r2SCAN calculations in VASP supplied the work function, density of states near the Fermi level and maximum atomic spin moment of the 8 films that contain nickel in the following table. Structural relaxation preceded these calculations and was done with PBEsol.

```
crystal        crystal structure                     film  work function (eV)  DOS within 0.2 eV of the Fermi level (states/eV per atom)  max. spin moment of an atom (μB)
NiPd3(001)                  C2/c                    6.6 Å                4.99                                                       0.98                              1.23
CoNi4(001)                  C2/m                   10.5 Å                4.57                                                       1.21                              1.91
CoNi2(0001)                P-3m1                   18.0 Å                4.75                                                       0.98                              1.92
Co2Ni3(0001)                   –  10 Å, Co at the surface                5.19                                                       1.23                              1.96
FeNi(11-20)              WC type                    8.6 Å                4.16                                                       0.69                              3.13
Fe4Ni(110)                  I4/m                   13.3 Å                3.95                                                       0.76                              3.15
FeNiPt(11-20)               P3m1                    6.6 Å                4.57                                                       0.74                              3.25
MnFeNi2(110)                Pmmm                    8.1 Å                4.72                                                       0.64                              3.84
```

Sorting the table by maximum atomic spin moment shows the density of states near the Fermi level decreasing for the most part. The tendency fails for Co2Ni3(0001) relative to NiPd3(001): the maximum atomic spin moment is larger for Co2Ni3(0001) (1.96 μB, as against 1.23 μB), whereas the density of states near the Fermi level is higher (1.23 states/eV per atom, as against 0.98 states/eV per atom). Of the crystals in the table, MnFeNi2(110) has the largest maximum atomic spin moment, at 3.84 μB, and NiPd3(001) the smallest, at 1.23 μB.